The following table contains calculated minimum optical phonon frequency, maximum zone-centre phonon frequency without LO shift and mean nearest-neighbour distance for 11 crystals of space group Cmmm. All calculations used PBE and were run in VASP 6.6.1.

| crystal | min. optical phonon at Γ (cm⁻¹) | max. phonon at Γ, no LO shift (cm⁻¹) | mean nearest-neighbour distance (Å) |
|---|---|---|---|
| GeSn3O8 | 112.8 | 727.5 | 1.996 |
| MnNiH4 | 106.6 | 1514.4 | 1.677 |
| HfSi | 87.9 | 309.6 | 2.722 |
| ScNbN2O | 72.8 | 829.2 | 1.957 |
| Zr3GeO8 | 70.4 | 755.6 | 2.010 |
| Hf2SiGeO8 | 68.4 | 803.3 | 1.888 |
| CaMgF4 | 68.4 | 459.7 | 2.063 |
| HfTiS4 | -68.4 | 396.1 | 2.446 |
| NbGaO4 | -68.5 | 772.0 | 1.992 |
| Ir2RuWO8 | -85.3 | 754.9 | 1.964 |
| TiCO4 | -769.0 | 852.9 | 1.742 |

The values of mean nearest-neighbour distance span the interval between 1.677 Å, for MnNiH4, and 2.722 Å, for HfSi. The maximum zone-centre phonon frequency without LO shift and the mean nearest-neighbour distance are inversely correlated in this set: a higher maximum zone-centre phonon frequency without LO shift is mostly accompanied by a smaller mean nearest-neighbour distance. The trend does not hold for ScNbN2O and Hf2SiGeO8. The maximum zone-centre phonon frequency without LO shift is higher for ScNbN2O (829.2 cm⁻¹) than for Hf2SiGeO8 (803.3 cm⁻¹), but the mean nearest-neighbour distance of ScNbN2O, 1.957 Å, is larger than the 1.888 Å of Hf2SiGeO8.

The table follows the usual convention of reporting imaginary phonon frequencies as negative values. A structure with such a frequency is not stable in this form.